## Calculated density, mean nearest-neighbour distance and formation energy of crystals that contain phosphorus

For 10 crystals that contain phosphorus we tabulate the density, mean nearest-neighbour distance and formation energy. These are computed results, obtained with vdW-DF-cx using SIESTA. Unlike the other columns, the mean atomic mass is fixed by the formula and was not computed.

| crystal | structure | density (g/cm³) | mean nearest-neighbour distance (Å) | formation energy (eV/atom) | mean atomic mass (u) |
|---|---|---|---|---|---|
| HfPN3 | Amm2 | 5.794 | 1.74 | -1.083 | 50 |
| MoP2 | C2/m | 5.983 | 2.40 | -0.579 | 53 |
| GaIn5P6 | P-4m2 | 4.545 | 2.53 | -0.201 | 69 |
| Ga4SbAs2P | R3m | 4.953 | 2.47 | -0.249 | 73 |
| GaInSbP | Cm | 5.045 | 2.52 | -0.091 | 84 |
| In3SbP2 | C222_1 | 5.042 | 2.62 | -0.115 | 88 |
| SrCd2SbP | P3m1 | 5.760 | 2.84 | -0.552 | 93 |
| Ga2In2Sb3P | Amm2 | 5.268 | 2.62 | -0.087 | 96 |
| Rb2Hf2Au2PN3 | Fmm2 | 6.666 | 2.22 | -0.639 | 99 |
| TaP | P-62m | 9.919 | 2.43 | -0.351 | 106 |

The formation energy and the mean nearest-neighbour distance tend to rise together: a higher formation energy mostly goes with a larger mean nearest-neighbour distance. Compare GaInSbP with SrCd2SbP. The formation energy is -0.091 eV/atom for GaInSbP and -0.552 eV/atom for SrCd2SbP, so GaInSbP has the higher formation energy, but its mean nearest-neighbour distance is smaller: 2.52 Å against 2.84 Å. Of the crystals in the table, 4 contain indium. Their formation energy averages -0.123 eV/atom, against -0.576 eV/atom for the others.